Summary of density of states near the Fermi level and work function in films that contain copper

This table covers 9 films that contain copper. Their density of states near the Fermi level and work function were calculated in GPAW 26.7.0 at the PBEsol+D3(BJ) level. Structural relaxation was done separately, with PBE.

```
crystal        crystal structure                     film  DOS within 0.2 eV of the Fermi level (states/eV per atom)  work function (eV)
Cu2AgSn(100)                Ama2                    8.9 Å                                                       0.28               4.560
CuAu(11-20)              WC type                    7.1 Å                                                       0.29               4.533
ZnCu(110)              CsCl type                   14.7 Å                                                       0.30               4.726
Li2Zn3Cu(111)                  –  11 Å, Cu at the surface                                                       0.38               4.390
Al3Cu2(10-11)              P-3m1                    8.8 Å                                                       0.38               4.226
Cu2As(001)                P4/nmm                   17.8 Å                                                       0.41               4.825
AlCu3(100)                  Pmmn                    6.4 Å                                                       0.42               4.869
CuO(101)                P4_2/mmc                   10.3 Å                                                       0.61               5.149
CuAgS2(010)               P2_1/c                    4.7 Å                                                       0.99               6.022
```

- In this set, the work function is largest for CuAgS2(010) (6.022 eV) and smallest for Al3Cu2(10-11) (4.226 eV).
- Crystals with a larger work function tend to have a higher density of states near the Fermi level as well.
- Cu2AgSn(100) runs against this trend: its work function is larger than that of Al3Cu2(10-11) (4.560 eV against 4.226 eV), yet its density of states near the Fermi level, at 0.28 states/eV per atom, is lower than the 0.38 states/eV per atom of Al3Cu2(10-11).